Point defects in crystals that contain carbon: defect formation energy and gap between filled and empty levels

The table lists 13 point defects in crystals that contain carbon with their defect formation energy and gap between filled and empty levels. All values were calculated with PBEsol in VASP.

| crystal | crystal structure | defect | defect formation energy (eV) | gap between filled and empty levels (eV) |
|---|---|---|---|---|
| In2CS | P3m1 | S-on-In antisite (4-fold site), cell of 36 atoms | 0.9 | 0.00 |
| SiPbC2 | P3m1 | Si-on-C antisite (site 6 of 6), cell of 36 atoms | 1.0 | 0.00 |
| C | P6_3/mmc | C vacancy, cell of 47 atoms | 6.8 | 0.00 |
| Ga4C3 | R-3m | C vacancy (6-fold site), cell of 27 atoms | 0.2 | 0.00 |
| Si14SnC | P-42m | Si vacancy (site 5 of 5), cell of 31 atoms | 1.6 | 0.00 |
| SiC | P6_3mc | C vacancy (site 3 of 3), cell of 47 atoms | 3.8 | 0.07 |
| GeC | P-6m2 | Ge interstitial, cell of 37 atoms | 6.7 | 0.09 |
| KLaC4 | C2 | C vacancy (5-fold site), cell of 23 atoms | 2.3 | 0.30 |
| TiSi4C5 | P3m1 | Si vacancy (site 1 of 4), cell of 39 atoms | 5.2 | 0.54 |
| SiC3 | P-4m2 | C-on-Si antisite, +1% biaxial strain in the (001) plane, cell of 32 atoms | 0.1 | 1.47 |
| GeSiC2 | P3m1 | Si-on-Ge antisite (site 1 of 2), −1% biaxial strain in the (0001) plane, cell of 32 atoms | -1.4 | 1.57 |
| ZnCO3 | R-3c | C interstitial, cell of 41 atoms | 4.8 | 1.87 |
| CsCN | Amm2 | N vacancy, cell of 35 atoms | 5.5 | 2.24 |

In this table, the gap between filled and empty levels does not follow the defect formation energy in any clear way.

The defects carry no charge. Atoms are exchanged with the pure elements in the energy calculation.